**Computed density of states near the Fermi level and change in volume per atom of point defects in crystals that contain titanium**

The table below lists 11 point defects in crystals that contain titanium with their density of states near the Fermi level and change in volume per atom, all calculated with PBE in CP2K 2026.2.

| crystal | crystal structure | defect | DOS within 0.4 eV of the Fermi level (states/eV per atom) | change in volume (%) |
|---|---|---|---|---|
| Ti2Ta3C5 | C2/m | 16.7% Nb | 0.302 | 0.157 |
| Ti5C2N3 | I4/mmm | 20% Hf | 0.329 | 5.046 |
| TiTaNb2N4 | P3m1 | 25% C, +1.5% biaxial strain in the (0001) plane | 0.339 | −0.262 |
| HfTi4N5 | R-3m | 20% S | 0.509 | 10.502 |
| TiNiSi2 | P4/mmm | Ta-doped, cell of 32 atoms | 0.533 | 0.613 |
| Ti3TaSi4 | Pmmm | 16.7% Zr | 0.576 | 2.667 |
| BaTi2As2O | P4/mmm | Y-doped, cell of 24 atoms | 0.625 | −4.540 |
| TiNbN2 | P3m1 | 25% C | 0.675 | 2.579 |
| TiCd | P4/nmm | 25% Pb | 0.772 | 6.840 |
| TiTaW2 | P2/m | 25% Bi | 0.828 | 6.723 |
| TiMn2 | P6_3/mmc | 12.5% Cr | 1.268 | 0.935 |

Comparing the change in volume per atom with the density of states near the Fermi level across the table shows no clear pattern. Of all the crystals listed, HfTi4N5 with 20% S has the largest change in volume per atom at 10.502 %, while Y-doped BaTi2As2O has the smallest at −4.540 %.